Below you will find 7 films that contain calcium with their work function and density of states near the Fermi level, all of them computed with PBE in SIESTA. The crystal structures were relaxed beforehand with a different method, PBEsol.

```
crystal            crystal structure                    film  work function (eV)  DOS within 0.2 eV of the Fermi level (states/eV per atom)
Ca2MgScSi2(11-20)                  –  9 Å, Sc at the surface                 2.8                                                      0.936
CaHfZnIr(110)                  F-43m                   9.4 Å                 2.3                                                      0.901
Ca2ZnAg(010)                    Amm2                   4.0 Å                 1.9                                                      0.596
CaNi2Ge2(100)                 I4/mmm                   6.1 Å                 3.5                                                      0.521
BaCaSi4(110)                  C222_1                  13.0 Å                 2.4                                                      0.333
CaAl2Si2(11-20)                P-3m1                   6.2 Å                 3.9                                                      0.278
Ca2CuCl2O2(100)               I4/mmm                   3.8 Å                 5.4                                                      0.189
```

Ca2MgScSi2(11-20) has the highest density of states near the Fermi level in the table, 0.936 states/eV per atom, and Ca2CuCl2O2(100) the lowest, 0.189 states/eV per atom. Looking down the columns, the crystals with the higher density of states near the Fermi level usually have the smaller work function. Ca2MgScSi2(11-20) and Ca2ZnAg(010) go against this. The density of states near the Fermi level of Ca2MgScSi2(11-20) is higher (0.936 states/eV per atom against 0.596 states/eV per atom), but its work function is larger than that of Ca2ZnAg(010) (2.8 eV against 1.9 eV).